## Table of bulk modulus and longitudinal speed of sound for crystals that contain palladium

For 9 crystals that contain palladium, the table gives the bulk modulus and longitudinal speed of sound. The values come from calculations with PET-MAD-S 1.6, carried out in UPET 0.3.1.

\begin{tabular}{lrr}
\hline
crystal & bulk modulus (GPa) & longitudinal speed of sound (km/s) \\
\hline
CaPdBr6 (R-3) & 27.43 & 3.116 \\
PdPtSi2 (P2\_1/m) & 156.61 & 5.008 \\
Zn2PdRu (Pmm2) & 161.11 & 4.861 \\
Sr2Au3PdGe4 (C222) & 71.36 & 3.378 \\
SrPd2AsP (I4mm) & 83.86 & 4.355 \\
ZrHfPdSi (Pm) & 141.76 & 4.655 \\
CdPd2 (cubic Laves) & 120.98 & 3.873 \\
TaNbPd2 (Pmma) & 185.99 & 4.483 \\
Cs2Pd3S4 (Fmmm) & 25.66 & 2.877 \\
\hline
\end{tabular}

The bulk modulus ranges from 25.66 GPa for Cs2Pd3S4 to 185.99 GPa for TaNbPd2. Where the bulk modulus is higher, the longitudinal speed of sound is usually higher too. Compare TaNbPd2 with PdPtSi2. The bulk modulus is 185.99 GPa for TaNbPd2 and 156.61 GPa for PdPtSi2. The longitudinal speed of sound, however, is 4.483 km/s for TaNbPd2 and 5.008 km/s for PdPtSi2, so it is lower for TaNbPd2.